Calculations with LDA in GPAW were carried out for 8 crystals of three elements, and the resulting effective hole mass and effective electron mass are tabulated below. All structures used here had been relaxed beforehand, with HSE06+D3. No calculation is needed for the mean atomic mass, which is determined by the formula of each crystal.

```
crystal	hole mass (mₑ)	mean atomic mass (u)	electron mass (mₑ)
MoH3F3 (R3m)	1.46	22.28	2.53
CaCl2O4 (Ccce)	2.84	25.00	0.76
ZrW2O8 (P-3m1)	4.59	53.35	0.73
GeSeS (Pc)	0.55	61.22	0.72
Al3GaTe10 (P1)	0.54	101.90	0.48
AlGa3Te10 (P1)	0.50	108.01	0.47
Ga2SnI6 (R3)	1.29	113.28	0.47
SiBiTe3 (R-3)	0.67	123.97	0.11
```

A tendency can be seen in the table: where the effective electron mass is larger, the mean atomic mass is usually lower. If the crystals that contain tellurium are taken separately, 3 in number, their mean effective electron mass is found to be 0.35 mₑ, compared with 1.04 mₑ for the remainder.